## Table of change in volume per atom and distance to the site's neighbours for chlorine-doped crystals that contain tellurium

For 12 chlorine-doped crystals that contain tellurium, the change in volume per atom and distance to the site's neighbours were calculated with rev-vdW-DF2 using Quantum ESPRESSO, and the results are collected in the table below.

| crystal | crystal structure | defect | change in volume (%) | mean distance to neighbours (Å) |
|---|---|---|---|---|
| GeSb2Te3S | R3m | Cl-doped, cell of 28 atoms | 1.534 | 3.0158 |
| WMoTeS3 | P3m1 | Cl-doped, cell of 24 atoms | 0.665 | 2.5376 |
| WMoTe3S | P3m1 | Cl-doped, cell of 24 atoms | 0.575 | 2.5711 |
| GeSb2Te2Se2 | R3m | Cl-doped, cell of 28 atoms | 0.563 | 3.0898 |
| TiMoTe2S2 | P3m1 | Cl-doped, cell of 24 atoms | 0.190 | 2.5354 |
| WMo3Te6S2 | P-6m2 | Cl-doped, cell of 36 atoms | 0.189 | 2.5895 |
| Ge2Sb2Te5 | P-3m1 | Cl-doped, cell of 36 atoms | -0.475 | 3.0346 |
| TiTe2 | CdI2 type | Cl-doped, cell of 27 atoms | -0.505 | 2.5568 |
| WMoTe3Se | P-3m1 | Cl-doped, cell of 36 atoms | -1.135 | 2.4892 |
| WMoTe2SeS | P3m1 | Cl-doped, cell of 24 atoms | -1.224 | 2.5054 |
| MoTe2 | P6_3/mmc | Cl-doped, cell of 24 atoms | -1.406 | 2.4816 |
| TaWTe2Se2 | P3m1 | Cl-doped, cell of 24 atoms | -1.913 | 2.5239 |

Cl-doped GeSb2Te2Se2 tops the table for distance to the site's neighbours with 3.0898 Å, while Cl-doped MoTe2 comes last with 2.4816 Å. As a rule, though not in every case, the change in volume per atom is larger where the distance to the site's neighbours is larger. Compare Cl-doped Ge2Sb2Te5 with Cl-doped WMoTeS3: the former has the larger distance to the site's neighbours, at 3.0346 Å against 2.5376 Å, but its change in volume per atom of -0.475 % is smaller than the 0.665 % of Cl-doped WMoTeS3. For Cl-doped TiMoTe2S2, the distance to the site's neighbours is 2.5354 Å and the change in volume per atom 0.190 %. For Cl-doped TaWTe2Se2, the figures are 2.5239 Å and -1.913 %, so a similar distance to the site's neighbours comes with a clearly different change in volume per atom.